Table of surface energy and density of states near the Fermi level for films that contain carbon

For 10 films that contain carbon, the table gives the surface energy and density of states near the Fermi level, all calculated in the unnamed plane-wave code at the PBEsol level.

\begin{tabular}{lrrrr}
\hline
crystal & crystal structure & film & surface energy (J/m²) & DOS within 0.2 eV of the Fermi level (states/eV per atom) \\
\hline
Ta2NbC3(001) & Immm & 18.9 Å & 3.7 & 0.37 \\
Ti4C3N(11-20) & R-3m & 7.6 Å & 3.7 & 0.34 \\
Ta2Nb3CN4(110) & I4/mmm & 6.6 Å & 1.7 & 0.59 \\
Ta2W2CN3(11-20) & P3m1 & 5.8 Å & 3.1 & 0.54 \\
Nb2WCN2(010) & Amm2 & 4.4 Å & 3.2 & 0.77 \\
TiTaCN(11-20) & R3m & 7.7 Å & 3.3 & 0.44 \\
TiTaC(11-20) & P3m1 & 9.2 Å & 3.3 & 0.77 \\
SiGe3SnPb2C(010) & Amm2 & 8.3 Å & 0.8 & 0.32 \\
Zr3C2N(10-10) & P6\_322 & 9.7 Å & 2.9 & 0.44 \\
Hf2TiNbC4(010) & C2/m & 7.9 Å & 3.7 & 0.33 \\
\hline
\end{tabular}

Knowing the density of states near the Fermi level of a crystal here doesn't tell you much about its surface energy. The 4 crystals that contain titanium have a mean surface energy of 3.5 J/m², the others one of 2.6 J/m².